Calculated band gap and density of crystals that contain tellurium

The table below lists the band gap and density of 10 crystals that contain tellurium, all calculated with PBEsol+U in the unnamed plane-wave code.

\begin{tabular}{lrrr}
\hline
crystal & structure & band gap (eV) & density (g/cm³) \\
\hline
Mg3Zn2CdTe6 & P31m & 1.33 & 4.7 \\
AlCuTe2 & I-42d & 1.50 & 5.3 \\
Zn2TeSe & P3m1 & 0.55 & 5.5 \\
AlGaCu2Te4 & I-4 & 0.97 & 5.6 \\
ZnTe & zinc blende & 1.30 & 5.7 \\
ZnCdTe2 & R3m & 0.74 & 5.8 \\
GaCuTe2 & I-42d & 0.66 & 6.0 \\
MnTe & R-3m & 0.22 & 6.0 \\
Pb2TeSe & P3m1 & 0.85 & 6.7 \\
Hg2TeSe & P3m1 & 0.00 & 8.0 \\
\hline
\end{tabular}

The density is highest for Hg2TeSe (8.0 g/cm³) and lowest for Mg3Zn2CdTe6 (4.7 g/cm³). The band gap runs against the density here. In most pairs of crystals, the one with the higher density has the smaller band gap.

Pb2TeSe and Zn2TeSe are an example that does not fit. Although the density of Pb2TeSe is higher (6.7 g/cm³, versus 5.5 g/cm³ for Zn2TeSe), its band gap is larger (0.85 eV, versus 0.55 eV). Averaged over the 3 crystals that contain selenium, the density is 6.7 g/cm³. For the remaining crystals the average is 5.6 g/cm³.